Calculated elastic constant C11 and Debye temperature of crystals that contain hydrogen

Each row of the table is one of 11 crystals that contain hydrogen. The columns give the elastic constant C11 and Debye temperature from r2SCAN calculations. The unnamed code was used for all of them.

<table>
<tr><th>crystal</th><th>structure</th><th>C11 (GPa)</th><th>elastic Debye temperature (K)</th></tr>
<tr><td>YH2</td><td>fluorite</td><td>136.4</td><td>529</td></tr>
<tr><td>Mg2AsH</td><td>P4/mmm</td><td>125.5</td><td>490</td></tr>
<tr><td>Th2AlH4</td><td>I4/mcm</td><td>182.7</td><td>388</td></tr>
<tr><td>Th2GaH4</td><td>I4/mcm</td><td>194.5</td><td>370</td></tr>
<tr><td>CoPtH6</td><td>R-3</td><td>98.8</td><td>369</td></tr>
<tr><td>LaH2</td><td>fluorite</td><td>94.1</td><td>358</td></tr>
<tr><td>Th2InH4</td><td>I4/mcm</td><td>181.1</td><td>349</td></tr>
<tr><td>PdSnH6</td><td>R-3</td><td>40.6</td><td>317</td></tr>
<tr><td>Ba2Fe2H2Se2O</td><td>I4/mmm</td><td>116.4</td><td>307</td></tr>
<tr><td>Ba8As4H2O</td><td>I4/mmm</td><td>70.2</td><td>211</td></tr>
<tr><td>Ba8Sb4H2O</td><td>I4/mmm</td><td>67.5</td><td>209</td></tr>
</table>

Crystals with a higher elastic constant C11 mostly have a higher Debye temperature as well. This is a tendency, not a strict rule. Th2GaH4 and YH2 do not fit the tendency. Th2GaH4 has a higher elastic constant C11 (194.5 GPa, against 136.4 GPa for YH2). Its Debye temperature is lower all the same (370 K, against 529 K). Likewise, compare Th2InH4 with Mg2AsH. The elastic constant C11 of Th2InH4 is 181.1 GPa, and that of Mg2AsH is 125.5 GPa. The higher elastic constant C11 belongs to Th2InH4. The Debye temperature of Th2InH4 is nevertheless lower, with 349 K against 490 K.